Crystals that contain tantalum: calculated volumes per atom

This table collects calculated volumes per atom for 9 crystals that contain tantalum, obtained with PBE+D3(BJ) in VASP. The mean atomic mass follows from the chemical formula alone.

```
crystal	mean atomic mass (u)	volume per atom (Å³)
Ti2TaSe2S4 (P-3m1)	62.5	19.1
TaBi2SbBr2 (P-6m2)	146.7	25.6
TaBiSe4 (P2/m)	117.6	25.2
TaPtS4 (C2/m)	84.0	19.1
TaAgP2Se6 (C2)	82.5	23.2
Ta2W2SeS7 (P3m1)	86.1	18.4
Ta2W2Te3Se5 (P3m1)	125.6	22.0
Ta3NbS8 (Imm2)	74.4	18.4
HfTa2SeS5 (P3m1)	86.6	19.9
```

Most crystals with a larger volume per atom also show a higher mean atomic mass. Ti2TaSe2S4 and Ta2W2SeS7 are one exception to this tendency: Ti2TaSe2S4 has the larger volume per atom (19.1 Å³ against 18.4 Å³), yet its mean atomic mass is lower (62.5 u against 86.1 u). The mean volume per atom is 19.0 Å³ for the 5 crystals that contain sulfur and 24.0 Å³ for the others.